Table contents: maximum gap near the Fermi level and maximum atomic spin moment of 11 point defects in crystals that contain tin, from r2SCAN calculations performed with VASP.

\begin{tabular}{lrrrr}
\hline
crystal & crystal structure & defect & max. gap near the Fermi level (eV) & max. spin moment of an atom (μB) \\
\hline
Al2Ga2SnO8 & C2/m & Ga vacancy, cell of 38 atoms & 2.495 & 0.8 \\
MnSnO3 & R-3 & Sn-on-Mn antisite, cell of 40 atoms & 1.219 & 4.5 \\
HfSnO4 & Pmma & 6.25\% N & 1.679 & 0.6 \\
Sr2SnO4 & Cmce & Bi-doped, cell of 28 atoms & 2.138 & 0.2 \\
Sr4SnO6 & R-3c & Sb-doped, cell of 44 atoms & 2.802 & 0.2 \\
Cd2SnO4 & Pbam & Al-doped, cell of 28 atoms & 1.167 & 0.2 \\
SnO2 & rutile & 3.12\% As & 0.445 & 0.4 \\
GeSn3O8 & Pmmm & P-doped, cell of 24 atoms & 0.301 & 0.4 \\
MgSnP2 & I-42d & Sn vacancy, cell of 31 atoms & 0.914 & 0.2 \\
Zn2Sn3O8 & P6\_3mc & N-doped, cell of 26 atoms & 1.128 & 0.6 \\
Mg4SiSnO8 & F-43m & 6.25\% P & 0.918 & 0.4 \\
\hline
\end{tabular}

No clear relation between maximum gap near the Fermi level and maximum atomic spin moment is apparent in this set.